# Calculated effective hole mass, mean nearest-neighbour distance, formation energy and density of crystals that contain magnesium

This table contains 11 crystals that contain magnesium. Their effective hole mass, mean nearest-neighbour distance, formation energy and density were not taken from experiment but calculated with LDA in CP2K.

\begin{tabular}{lrrrrr}
\hline
crystal & structure & hole mass (mₑ) & mean nearest-neighbour distance (Å) & formation energy (eV/atom) & density (g/cm³) \\
\hline
MgGaInO4 & Imma & 1.306 & 2.02 & -2.196 & 5.63 \\
Mg3ZnS4 & R-3m & 0.732 & 2.55 & -1.300 & 3.29 \\
Mg3ZnSi2Ge2N8 & P1 & 1.407 & 1.84 & -1.117 & 4.33 \\
Mg6TeSe5 & P31m & 0.483 & 2.58 & -1.112 & 3.43 \\
Mg3Cd2Se2S3 & R3m & 0.455 & 2.48 & -1.032 & 3.74 \\
Ca3MgC4N8 & R-3m & 0.836 & 1.50 & -1.027 & 2.44 \\
Mg2SiSnN4 & I-4 & 1.058 & 1.87 & -1.020 & 4.37 \\
MgZnSeS & P3m1 & 0.417 & 2.39 & -1.010 & 3.78 \\
MgZnGaAgS4 & I-4 & 0.482 & 2.32 & -0.899 & 4.01 \\
Mg2Cd2Te2SeS & Pmm2 & 0.269 & 2.59 & -0.740 & 4.59 \\
MgCu2SiSe2S2 & Fmm2 & 0.423 & 2.25 & -0.662 & 4.27 \\
\hline
\end{tabular}

In general, a higher formation energy goes with a smaller effective hole mass in this table, although the relation does not hold for every pair. Against this tendency, the effective hole mass of Mg2SiSnN4 (1.058 mₑ) is larger than that of Mg6TeSe5 (0.483 mₑ), even though the formation energy of Mg2SiSnN4 (-1.020 eV/atom) is higher than that of Mg6TeSe5 (-1.112 eV/atom). Mg2SiSnN4 and MgZnSeS have nearly the same formation energy (-1.020 eV/atom and -1.010 eV/atom), but clearly different values of the effective hole mass (1.058 mₑ and 0.417 mₑ).